# Crystals of space group R3m: band gaps

The table below lists the calculated band gaps of 8 crystals of space group R3m, obtained with PBEsol in FLEUR MaX-R8.1. All geometries come from an earlier relaxation with PBE. The mean atomic mass is not a calculated result: it follows directly from the formula.

\begin{tabular}{lrr}
\hline
crystal & mean atomic mass (u) & band gap (eV) \\
\hline
AlInSbAs & 84.62 & 0.000 \\
RbScPBr & 60.33 & 2.035 \\
HfNbSiC & 77.87 & 0.000 \\
In7Ni4Sb & 96.69 & 0.000 \\
CsScPBr & 72.19 & 1.737 \\
GeTe & 100.11 & 0.528 \\
KScPBr & 48.73 & 2.059 \\
NaNbO3 & 32.78 & 2.385 \\
\hline
\end{tabular}

Consider the series KScPBr 2.059 eV, RbScPBr 2.035 eV, CsScPBr 1.737 eV. One element is replaced by the next heavier member of its group each time, and each step lowers the band gap. Band gap and mean atomic mass tend to move in opposite directions here, a larger band gap mostly coming with a lower mean atomic mass. GeTe runs against this trend. Its band gap is larger than that of AlInSbAs (0.528 eV against 0.000 eV), yet its mean atomic mass is higher (100.11 u against 84.62 u). The 3 crystals that contain phosphorus have a mean band gap of 1.944 eV. The others average 0.583 eV.